Calculated minimum optical phonon frequency, maximum zone-centre phonon frequency without LO shift and mean nearest-neighbour distance of crystals that contain niobium

The minimum optical phonon frequency, maximum zone-centre phonon frequency without LO shift and mean nearest-neighbour distance of 15 crystals that contain niobium were computed with UPET, using PET-OMAD-S, and are shown in the following table.

```
crystal     structure  min. optical phonon at Γ (cm⁻¹)  max. phonon at Γ, no LO shift (cm⁻¹)  mean nearest-neighbour distance (Å)
MgNb3           Pm-3n                               85                                 299.9                                 2.69
HfTa2NbC4        P2/m                               98                                 711.1                                 2.23
Nb6SnPb          Pm-3                               74                                 198.9                                 2.69
ZrNbC2           R-3m                              169                                 666.7                                 2.26
Ta4NbC5          C2/m                               87                                 671.4                                 2.21
NbAlN          P4/nmm                               85                                 640.3                                 2.32
TaNb2P3          Fdd2                              110                                 395.3                                 2.52
Nb3W             R-3m                              125                                 213.9                                 2.79
NbC            P6_3mc                              104                                 671.5                                 2.11
TiNbMo2         F-43m                              183                                 277.8                                 2.74
Ta2NbGe6         C222                              102                                 255.1                                 2.65
HfTa2Nb2N5     I4/mmm                               71                                 632.3                                 2.18
NbPdSi           Pnma                              106                                 378.5                                 2.49
NbW2CN2          Amm2                              125                                 657.0                                 2.17
NbW4           I4/mmm                              100                                 231.4                                 2.73
```

Of the crystals in the table, Nb3W has the largest mean nearest-neighbour distance (2.79 Å) and NbC the smallest (2.11 Å). As a rule, the mean nearest-neighbour distance is smaller where the maximum zone-centre phonon frequency without LO shift is higher, though the rule is not strict. One exception is HfTa2NbC4. Its maximum zone-centre phonon frequency without LO shift is higher than that of NbW2CN2 (711.1 cm⁻¹ against 657.0 cm⁻¹), and still its mean nearest-neighbour distance, at 2.23 Å, is larger than that of NbW2CN2, at 2.17 Å.